## Point defects in crystals that contain boron, calculated distance to the site's neighbours, change in volume per atom and density of states near the Fermi level

Listed: 12 point defects in crystals that contain boron, with their distance to the site's neighbours, change in volume per atom and density of states near the Fermi level from PBEsol calculations in Quantum ESPRESSO.

| crystal | crystal structure | defect | mean distance to neighbours (Å) | change in volume (%) | DOS within 0.4 eV of the Fermi level (states/eV per atom) |
|---|---|---|---|---|---|
| YNi4B | P6/mmm | 25% Sc | 2.818 | −1.408 | 0.553 |
| LaB6 | Pm-3m | C-doped, cell of 28 atoms | 1.676 | −1.222 | 0.132 |
| TaZnB4 | Pmmm | 12.5% C | 1.682 | −0.699 | 0.200 |
| Fe2B | I4/mcm | 25% Mn | 2.456 | −0.270 | 0.916 |
| NbB2 | P6/mmm | Ta-doped, +1.2% biaxial strain in the (0001) plane, cell of 24 atoms | 2.430 | −0.032 | 0.316 |
| RuRe2B2 | P4/mbm | 12.5% W | 2.639 | 0.412 | 0.575 |
| CoNiB2 | C2/m | Cu-doped, cell of 24 atoms | 2.176 | 0.695 | 0.420 |
| GaIn6BN8 | P-42m | 16.7% Sn | 2.079 | 0.907 | 0.142 |
| Ti2ReB2 | P4/mbm | 25% F | 1.993 | 3.752 | 0.308 |
| B4PN3 | Cm | Si-doped, cell of 40 atoms | 1.878 | 5.406 | 0.081 |
| TiB | Pnma | 25% Hf | 2.454 | 5.893 | 0.538 |
| Ni2B | I4/mcm | 25% S | 2.204 | 6.804 | 0.484 |

In most cases, the crystal with the larger distance to the site's neighbours also has the higher density of states near the Fermi level. This does not hold for YNi4B with 25% Sc and Fe2B with 25% Mn. The distance to the site's neighbours of YNi4B with 25% Sc, 2.818 Å, exceeds the 2.456 Å of Fe2B with 25% Mn, but the density of states near the Fermi level of YNi4B with 25% Sc is lower: 0.553 states/eV per atom against 0.916 states/eV per atom.